### Table of Poisson's ratio and bulk modulus for crystals of space group P-3m1

The table below lists the Poisson's ratio and bulk modulus of 12 crystals of space group P-3m1, calculated with PET-OMat-S in UPET 0.3.1. The column with the mean atomic mass is derived from the formula, not from the calculated results.

| crystal | Poisson's ratio | bulk modulus (GPa) | mean atomic mass (u) |
|---|---|---|---|
| MnCrSe2 | 0.2061 | 37.31 | 66 |
| Ga2PbH2 | 0.3850 | 39.86 | 70 |
| BaCaLi2As2 | 0.2065 | 40.27 | 57 |
| Sr2MgS3 | 0.2701 | 54.29 | 49 |
| Au5Pd3Sn8 | 0.4023 | 77.26 | 141 |
| AuPd5Sn6 | 0.3975 | 94.22 | 120 |
| Al3NiCu2 | 0.3493 | 133.19 | 44 |
| CoPtRuSi6 | 0.3889 | 156.61 | 58 |
| Hf4Cr2CN | 0.3056 | 160.31 | 105 |
| ZrCr2N3 | 0.2141 | 182.06 | 40 |
| Ta2NbCo9 | 0.2722 | 217.22 | 82 |
| HfTi2C3 | 0.2275 | 243.35 | 52 |

The lowest bulk modulus is obtained for MnCrSe2 (37.31 GPa) and the highest bulk modulus for HfTi2C3 (243.35 GPa). The values of mean atomic mass show no clear dependence on bulk modulus here. Calculations of this type do not establish that the crystals can be made, and a number of them exist only on paper.